**Crystals with the wurtzite structure: density, lattice parameter a and band gap**

The following table gives density, lattice parameter a and band gap for 8 crystals with the wurtzite structure, as calculated by GPAW at the MS2 level. Mean atomic mass is derived from the formula, not from the calculations.

```
crystal  density (g/cm³)   a (Å)  mean atomic mass (u)  band gap (eV)
InN                  6.9  3.5410                  64.4            0.0
CdO                  6.6  3.6494                  64.2            0.0
CuI                  5.9  4.2190                  95.2            1.5
ZnSe                 5.3  3.9895                  72.2            1.7
CuCl                 4.2  3.7691                  49.5            0.7
ZnS                  4.1  3.8070                  48.7            2.6
LiI                  3.4  4.5229                  66.9            5.2
MgSe                 3.3  4.2190                  51.6            3.4
```

A larger band gap mostly goes with a larger lattice parameter a. One exception: band gap is 2.6 eV for ZnS and 1.5 eV for CuI, while lattice parameter a is 3.8070 Å for ZnS and 4.2190 Å for CuI, so the lattice parameter a of ZnS is smaller despite its larger band gap. Lattice parameter a ranges from 3.5410 Å for InN to 4.5229 Å for LiI.